# Poisson's ratio and volume per atom of crystals of space group P-6m2

The Poisson's ratio and volume per atom shown below were computed for 10 crystals of space group P-6m2 using MACE-MPA-0 in MACE 0.3.16. It should be kept in mind that such calculations say nothing about whether every one of these crystals can be synthesised. Some are known only on paper.

```
crystal	Poisson's ratio	volume per atom (Å³)
LiLa2ZnTl2	0.242	26.104
Zr5Hf3N8	0.249	12.035
ZrTaAlC	0.254	15.674
ZrHfCN	0.262	12.527
HfCo6Si3Ge3	0.279	12.649
NbMo3N4	0.288	10.242
TiMo2N3	0.293	9.944
MnFe2Pt	0.339	12.716
Ru7Si4	0.406	14.088
Al6SiGe	0.429	16.253
```

The largest volume per atom in the table belongs to LiLa2ZnTl2 (26.104 Å³), and the smallest to TiMo2N3 (9.944 Å³). Knowing the volume per atom of a crystal in this set says little about its Poisson's ratio.